The following table gives maximum shift of a host atom and defect formation energy for 8 hydrogen interstitials. Each value is a calculated one. The method is PET-OMat-S, and the program is UPET 0.3.1.

```
crystal     crystal structure                                                                    defect  max. shift of a host atom (Å)  defect formation energy (eV)
La2Sb                  I4/mmm                                          H interstitial, cell of 31 atoms                          0.145                          −0.6
Ge3C                     P3m1                                          H interstitial, cell of 37 atoms                          0.549                           0.0
FeAs2                    Pnnm                                          H interstitial, cell of 25 atoms                          0.110                           0.5
AlIn2Sb2As               P3m1  H interstitial, +2% biaxial strain in the (0001) plane, cell of 25 atoms                          0.504                           0.8
Li3Sb                   Fm-3m                                          H interstitial, cell of 33 atoms                          0.559                           1.0
Cd4SeS3                  P3m1                                          H interstitial, cell of 33 atoms                          0.729                           1.1
Si10GeSn                   Cm                                          H interstitial, cell of 25 atoms                          0.486                           1.2
Si3Ge3N8                 Imm2                                          H interstitial, cell of 29 atoms                          0.269                           1.5
```

The H interstitial in Si3Ge3N8 has the highest defect formation energy in the table, 1.5 eV. The H interstitial in La2Sb has the lowest, −0.6 eV. We find no clear link between the defect formation energy and the maximum shift of a host atom here. All defects are neutral, and their energies refer to exchange of atoms with the pure elements.